Calculations with PBEsol in SIESTA gave the minimum direct gap, electron affinity, ionisation energy and surface energy of 7 films that contain silver. The table below shows the results.

| crystal | crystal structure | film | minimum direct gap (eV) | electron affinity (eV) | ionisation energy (eV) | surface energy (J/m²) |
|---|---|---|---|---|---|---|
| NaAgO(110) | I4/mmm | 19.9 Å | 1.5 | 2.4 | 3.82 | 0.416 |
| Li4AgCl5(100) | I4/mmm | 3.7 Å | 3.3 | 2.7 | 5.92 | 0.346 |
| BaHfAg2O4(010) | C2/m | 5.1 Å | 0.9 | 2.8 | 3.72 | 0.846 |
| Na2In3AgS6(010) | C2/m | 11.3 Å | 2.1 | 3.3 | 5.23 | 0.629 |
| AgHF2(11-20) | R-3m | 9.2 Å | 1.8 | 3.9 | 5.78 | 0.268 |
| AgCl(001) | rock salt | 10.9 Å | 2.2 | 4.4 | 5.65 | 0.232 |
| AgP2(001) | P2_1/c | 14.2 Å | 0.4 | 4.9 | 5.13 | 1.193 |

The table shows a tendency. The higher the ionisation energy, the larger the minimum direct gap, in most cases. Compare AgHF2(11-20) and Na2In3AgS6(010). The ionisation energy is 5.78 eV for AgHF2(11-20) and 5.23 eV for Na2In3AgS6(010). The minimum direct gap is 1.8 eV for AgHF2(11-20) and 2.1 eV for Na2In3AgS6(010). So AgHF2(11-20) has the higher ionisation energy but the smaller minimum direct gap. Of the crystals in the table, Li4AgCl5(100) has the largest minimum direct gap, at 3.3 eV. AgP2(001) has the smallest, at 0.4 eV.